Below are 12 films that contain copper with their minimum direct gap and electron affinity. All values are calculated, with LDA in GPAW. All calculations start from structures that I relaxed earlier with PBE.

```
crystal           crystal structure                     film  minimum direct gap (eV)  electron affinity (eV)
Cu2HgI4(101)                  I-42m                   16.7 Å                    0.774                    4.73
CuAgBr2(11-20)                 P3m1                    4.2 Å                    1.292                    3.71
GaCuSe2(110)                  I-42d                    6.0 Å                    1.022                    4.83
AlCuSe2(110)                  I-42d                   10.0 Å                    1.386                    4.39
CuCl(11-20)                wurtzite                    7.7 Å                    1.371                    4.05
Cu3AgO2(0001)                     –   12 Å, O at the surface                    0.858                    4.96
CuAgAs2S2(100)               Pmn2_1                    5.8 Å                    0.998                    4.19
CuSi2P3(11-20)                 P3m1                    3.8 Å                    0.930                    4.52
CuInS2(110)                   I-42d                    9.9 Å                    0.529                    4.86
GaCuS2(110)                   I-42d                    7.6 Å                    1.176                    4.25
Cu6Ag2SeO3(0001)                  –  12 Å, Se at the surface                    0.947                    4.37
InCuSe2(110)                  I-42d                    4.1 Å                    1.113                    4.45
```

Where the electron affinity is larger, the minimum direct gap tends to be smaller. One deviation concerns AlCuSe2(110) and CuAgAs2S2(100): with 4.39 eV against 4.19 eV, AlCuSe2(110) has the larger electron affinity, yet its minimum direct gap, 1.386 eV, is larger than the 0.998 eV of CuAgAs2S2(100). The same break occurs between GaCuSe2(110) and CuSi2P3(11-20), too. In my data GaCuSe2(110) has an electron affinity of 4.83 eV and CuSi2P3(11-20) one of 4.52 eV, so the electron affinity of GaCuSe2(110) is larger. Even so, the minimum direct gap of GaCuSe2(110) comes out at 1.022 eV, which is larger than the 0.930 eV of CuSi2P3(11-20).